Below are 7 films that contain silicon. For each, the density of states near the Fermi level and work function were calculated. The calculations used PBEsol in CP2K. All structures had first been relaxed with r2SCAN.

```
crystal          crystal structure    film  DOS within 0.2 eV of the Fermi level (states/eV per atom)  work function (eV)
Ti2NiIrSi2(100)             Pmn2_1   5.6 Å                                                       1.05                4.62
NbSi2(0001)                 P6_222  11.0 Å                                                       0.76                4.23
Pt2SiGe(100)                Pmn2_1   3.6 Å                                                       0.58                4.85
Co2NiSi6(11-20)              P-3m1   3.8 Å                                                       0.53                4.85
NiPdSiGe(100)               Pmn2_1   8.3 Å                                                       0.43                4.69
Ti3MoSi2C6(100)                 C2   4.8 Å                                                       0.33                4.31
Si2GeSnC2(100)               I-4m2   6.9 Å                                                       0.24                4.71
```

Here the work function does not follow the density of states near the Fermi level in any clear pattern.